Properties of point defects in crystals that contain silicon: maximum gap near the Fermi level, defect formation energy and maximum shift of a host atom

Listed here are 8 point defects in crystals that contain silicon together with their maximum gap near the Fermi level, defect formation energy and maximum shift of a host atom. All values were obtained from LDA calculations carried out in GPAW 26.7.0.

\begin{tabular}{lrrrrr}
\hline
crystal & crystal structure & defect & max. gap near the Fermi level (eV) & defect formation energy (eV) & max. shift of a host atom (Å) \\
\hline
Si2GeN4 & Pm & N vacancy (site 4 of 8), cell of 27 atoms & 1.53 & 5.843 & 0.15 \\
SiGe3Se4S4 & P1 & Ge vacancy (site 1 of 3), cell of 35 atoms & 0.89 & 2.594 & 1.63 \\
Si5Ge & C2/m & Li interstitial, cell of 25 atoms & 0.47 & 0.044 & 0.09 \\
Si & diamond & Li interstitial, cell of 33 atoms & 0.45 & 0.075 & 0.09 \\
Si5Ge3 & Amm2 & Ge interstitial, cell of 33 atoms & 0.38 & 3.329 & 0.16 \\
Si7Ge & R3m & Li interstitial, +1\% biaxial strain in the (0001) plane, cell of 33 atoms & 0.34 & 0.015 & 0.09 \\
Si4Ge5Sn & Cm & Sn-on-Ge antisite (site 4 of 5), cell of 30 atoms & 0.27 & 0.339 & 0.13 \\
NiSi3P4 & I-42m & Li interstitial, cell of 33 atoms & 0.27 & 0.294 & 0.11 \\
\hline
\end{tabular}

Across the table, the maximum shift of a host atom is usually larger where the defect formation energy is higher. Compared with the Ge vacancy in SiGe3Se4S4, the N vacancy in Si2GeN4 has a higher defect formation energy (5.843 eV versus 2.594 eV) but a smaller maximum shift of a host atom (0.15 Å versus 1.63 Å), contrary to the general pattern. Of the crystals listed, the N vacancy in Si2GeN4 has the highest defect formation energy, at 5.843 eV, and the Li interstitial in Si7Ge has the lowest, at 0.015 eV.